The table below lists the density and band gap of 9 crystals that contain iodine, all calculated with LDA in CP2K.

```
crystal	density (g/cm³)	band gap (eV)
CaSnI2F2 (P4mm)	5.322	1.9
KBi4IO6 (P6/mmm)	6.308	1.8
CsPbI2Br (P4/mmm)	5.129	0.9
In2IBr (Amm2)	5.756	0.7
GaInPI (P4mm)	5.541	0.0
BiI (zinc blende)	5.592	0.0
BiI (rock salt)	7.758	0.0
NaInI4 (P3m1)	5.349	0.0
CsRbSnI6 (P4_2/mmc)	5.032	0.0
```

If we sort the crystals by density, the band gap values come out in no recognisable order. The 3 crystals that contain bismuth have a mean density of 6.553 g/cm³. For the others, the mean is 5.355 g/cm³. The highest density in the table belongs to BiI (rock salt) (7.758 g/cm³). The lowest belongs to CsRbSnI6 (5.032 g/cm³). Some of the crystals in this list exist only on paper. Calculations of this kind do not settle whether all of them can be made.